**Distance to the site's neighbours and change in volume per atom of zirconium-doped crystals**

Using MACE, the distance to the site's neighbours and change in volume per atom were calculated at the MACE-MPA-0+D3(BJ) level for 7 zirconium-doped crystals, and the values are summarised in the following table.

| crystal | crystal structure | defect | mean distance to neighbours (Å) | change in volume (%) |
|---|---|---|---|---|
| Al2O3 | R-3c | Zr-doped, cell of 40 atoms | 2.091 | 3.1 |
| BaSnO3 | cubic perovskite | Zr-doped, cell of 40 atoms | 2.104 | 0.7 |
| HfSn3O8 | Pmmm | Zr-doped, cell of 24 atoms | 2.111 | 1.0 |
| NbCuO3 | R-3c | Zr-doped, cell of 40 atoms | 2.121 | 0.8 |
| TiSnSeS3 | P3m1 | Zr-doped, cell of 36 atoms | 2.621 | 1.2 |
| HfSe2 | CdI2 type | Zr-doped, cell of 27 atoms | 2.692 | 0.3 |
| YPtSb | half-Heusler | Zr-doped, cell of 24 atoms | 2.702 | -1.0 |

The distance to the site's neighbours broadly decreases as the change in volume per atom increases across the table. The comparison of Zr-doped TiSnSeS3 with Zr-doped BaSnO3 runs counter to this trend. Although Zr-doped TiSnSeS3 has the larger change in volume per atom of the two (1.2 % against 0.7 %), its distance to the site's neighbours is larger (2.621 Å against 2.104 Å). Zr-doped YPtSb shows the largest distance to the site's neighbours (2.702 Å) and Zr-doped Al2O3 the smallest (2.091 Å).